Computed effective hole mass and band gap across crystals of space group C2/c

For this table we calculated the effective hole mass and band gap of 6 crystals of space group C2/c, using PBE as implemented in SIESTA. No calculation was needed for the mean atomic mass, because it is set by the formula of each crystal. The band gaps here come from PBE, which usually underestimates them compared with measurement.

```json
[
  {"crystal": "KFeTe2", "mean atomic mass (u)": 87.5, "hole mass (mₑ)": 0.808, "band gap (eV)": 0.3},
  {"crystal": "Y2ZrO5", "mean atomic mass (u)": 43.6, "hole mass (mₑ)": 2.961, "band gap (eV)": 4.2},
  {"crystal": "ScInSi2O7", "mean atomic mass (u)": 29.8, "hole mass (mₑ)": 2.721, "band gap (eV)": 3.2},
  {"crystal": "Zr3HfS8", "mean atomic mass (u)": 59.1, "hole mass (mₑ)": 0.332, "band gap (eV)": 0.9},
  {"crystal": "CsFeTe2", "mean atomic mass (u)": 111.0, "hole mass (mₑ)": 0.907, "band gap (eV)": 0.4},
  {"crystal": "VAg3O4", "mean atomic mass (u)": 54.8, "hole mass (mₑ)": 1.262, "band gap (eV)": 0.9}
]
```

At the upper end of the effective hole mass range is Y2ZrO5, with 2.961 mₑ. At the lower end is Zr3HfS8, with 0.332 mₑ. Looking at band gap and effective hole mass side by side, most crystals with a larger band gap also show a larger effective hole mass.

The trend does not hold for Zr3HfS8 and CsFeTe2. Zr3HfS8 has a larger band gap than CsFeTe2 (0.9 eV and 0.4 eV). Its effective hole mass of 0.332 mₑ is still smaller than the 0.907 mₑ of CsFeTe2. Of the crystals in the table, 3 contain oxygen. Their mean effective hole mass is 2.315 mₑ, while the rest average 0.682 mₑ.